## Computed maximum atomic spin moments of selected crystals of four elements

Calculations with optB88-vdW in SIESTA 5.4.2 provided the maximum atomic spin moments of the 12 crystals of four elements in the table. Atomic positions and cell parameters were taken from earlier relaxations with r2SCAN. The column of mean atomic masses follows from the formulas and requires no calculation of the crystals.

| crystal | mean atomic mass (u) | max. spin moment of an atom (μB) |
|---|---|---|
| TiNbRu2O8 (Cmmm) | 39.2 | 0.7 |
| HfTi2VO8 (P-4m2) | 37.8 | 0.9 |
| HfVMo2O8 (P-4m2) | 45.8 | 1.2 |
| Ti4Al3CoCu8 (P4/mmm) | 52.5 | 1.3 |
| HfVW2O8 (P-4m2) | 60.4 | 1.4 |
| Ti2NbVO8 (Cmm2) | 30.6 | 1.5 |
| Zr2NbVO8 (Cmm2) | 37.9 | 1.7 |
| BaFe2SnO6 (P4/mmm) | 46.4 | 2.8 |
| CaCo2Si4O12 (C2) | 24.3 | 2.9 |
| CaMn2Si4O12 (C2) | 23.9 | 3.6 |
| SrHfFe2O6 (R3) | 47.4 | 3.7 |
| La2AlFeO6 (C2/m) | 45.7 | 3.9 |

Among the listed crystals, the maximum atomic spin moment is largest for La2AlFeO6 (3.9 μB) and smallest for TiNbRu2O8 (0.7 μB). The data give no indication of a systematic dependence of the maximum atomic spin moment on the mean atomic mass. Although the mean atomic mass of HfVMo2O8 (45.8 u) is close to that of BaFe2SnO6 (46.4 u), their maximum atomic spin moment differs markedly: 1.2 μB against 2.8 μB. These results do not show that every listed crystal can be prepared. Some of the structures are hypothetical.